Point defects in crystals that contain copper compared by density of states near the Fermi level and defect formation energy

Using CP2K, the density of states near the Fermi level and defect formation energy of 16 point defects in crystals that contain copper were calculated with PBE. The results are set out in the table below.

| crystal | crystal structure | defect | DOS within 0.4 eV of the Fermi level (states/eV per atom) | defect formation energy (eV) |
|---|---|---|---|---|
| CuBiTeO | P4/nmm | Te vacancy, cell of 31 atoms | 0.150 | 1.952 |
| Sr2CuO3 | Immm | Sr interstitial, cell of 31 atoms | 0.182 | 3.232 |
| Al3NiCu2 | P2/m | Cu-on-Ni antisite, cell of 24 atoms | 0.222 | 1.155 |
| CuIr2S4 | spinel | C interstitial, cell of 29 atoms | 0.267 | 3.005 |
| Al3CuPt | P3m1 | Al-on-Pt antisite, cell of 30 atoms | 0.268 | 3.731 |
| Al3NiCuIr | P4mm | O interstitial, cell of 25 atoms | 0.274 | -0.390 |
| Al2Cu | CdI2 type | Cu-on-Al antisite, cell of 27 atoms | 0.293 | -0.073 |
| CoCuSi4 | R-3m | Cu vacancy, cell of 23 atoms | 0.316 | 0.715 |
| AlCu | R-3m | Cu-on-Al antisite, cell of 32 atoms | 0.323 | 0.266 |
| Cu4SbAs | P4mm | Sb vacancy, cell of 23 atoms | 0.341 | 1.311 |
| Al5CuWMo | P4/mmm | Mo-on-Cu antisite, cell of 32 atoms | 0.366 | 1.559 |
| Ta2Nb2Al10CuAg | I4/mmm | Al-on-Nb antisite, cell of 32 atoms | 0.404 | 1.143 |
| Cr2CuS4 | spinel | Cu vacancy, cell of 27 atoms | 0.432 | 1.312 |
| Al4CuPtIr2 | Pm | Cu-on-Pt antisite, cell of 32 atoms | 0.444 | 1.120 |
| TiNiCu | I4mm | Ni vacancy, cell of 26 atoms | 0.566 | 1.839 |
| Hf10CuSn7 | P-31m | Hf vacancy (14-fold site), cell of 35 atoms | 0.597 | 1.885 |

Of all the crystals listed, the Hf vacancy in Hf10CuSn7 has the highest density of states near the Fermi level (0.597 states/eV per atom) and the Te vacancy in CuBiTeO the lowest (0.150 states/eV per atom). The defect formation energy and the density of states near the Fermi level of these crystals do not appear to be related in any clear way. With a defect formation energy of 1.155 eV, the Cu-on-Ni antisite in Al3NiCu2 is very close to the Al-on-Nb antisite in Ta2Nb2Al10CuAg, at 1.143 eV. The density of states near the Fermi level is another matter: 0.222 states/eV per atom for the Cu-on-Ni antisite in Al3NiCu2, 0.404 states/eV per atom for the Al-on-Nb antisite in Ta2Nb2Al10CuAg.

These are neutral defects, and the energies quoted assume that atoms are exchanged with the pure elements.